For 7 crystals of space group P3m1, the effective hole mass and minimum direct gap were calculated with LDA using PySCF, and the results are given in the following table. The crystal structures had been relaxed with PBE before these calculations were made.

| crystal | hole mass (mₑ) | minimum direct gap (eV) |
|---|---|---|
| ScAlGaN3 | 0.68 | 1.899 |
| ScAlInN3 | 0.68 | 2.103 |
| ScGaN2 | 2.46 | 2.116 |
| Si7SnC8 | 0.60 | 2.679 |
| YScGaN3 | 0.59 | 1.735 |
| AlBN2 | 0.89 | 4.918 |
| Cd5PbTe5Se | 0.28 | 0.342 |

The minimum direct gap and the effective hole mass generally rose together: a larger minimum direct gap mostly went with a larger effective hole mass. Compared with ScAlGaN3, Si7SnC8 had a larger minimum direct gap, 2.679 eV against 1.899 eV, and yet a smaller effective hole mass, 0.60 mₑ against 0.68 mₑ, contrary to the tendency. The 3 crystals that contain gallium had a mean effective hole mass of 1.24 mₑ, compared with 0.61 mₑ for the others.